Listed here are 10 crystals of four elements with their density, mean nearest-neighbour distance and formation energy, calculated at the PBEsol level using VASP.

```
crystal              density (g/cm³)  mean nearest-neighbour distance (Å)  formation energy (eV/atom)
Na3LiAl4O8 (C2)                  2.7                                1.869                       -2.65
ZrHfNb2O8 (Cm)                   6.2                                2.006                       -3.08
Sn2NClF4 (Pmmm)                  3.7                                2.112                       -1.23
TiSnPb2O6 (P4/mmm)               8.8                                2.131                       -1.92
ZrNbSn2O6 (P4/mmm)               6.3                                2.188                       -2.20
ZnGa2Se2S2 (C2)                  4.6                                2.334                       -0.68
Ba2CuCl2O2 (I4/mmm)              5.4                                2.508                       -2.16
In5Ni3Sn3Sb (Amm2)               7.8                                2.660                       -0.11
CrMoBiSb3 (Pm)                   8.7                                2.712                        0.22
ScAl2InSb4 (Pmm2)                4.5                                2.715                       -0.14
```

At 2.715 Å, the mean nearest-neighbour distance of ScAl2InSb4 is the largest in the set. The smallest mean nearest-neighbour distance belongs to Na3LiAl4O8, with 1.869 Å. Crystals with a higher formation energy mostly have a larger mean nearest-neighbour distance as well. The tendency does not hold for Sn2NClF4 and ZrNbSn2O6. The formation energy is -1.23 eV/atom for Sn2NClF4 and -2.20 eV/atom for ZrNbSn2O6, so it is higher for Sn2NClF4, whereas the mean nearest-neighbour distance of Sn2NClF4 (2.112 Å) is smaller than that of ZrNbSn2O6 (2.188 Å).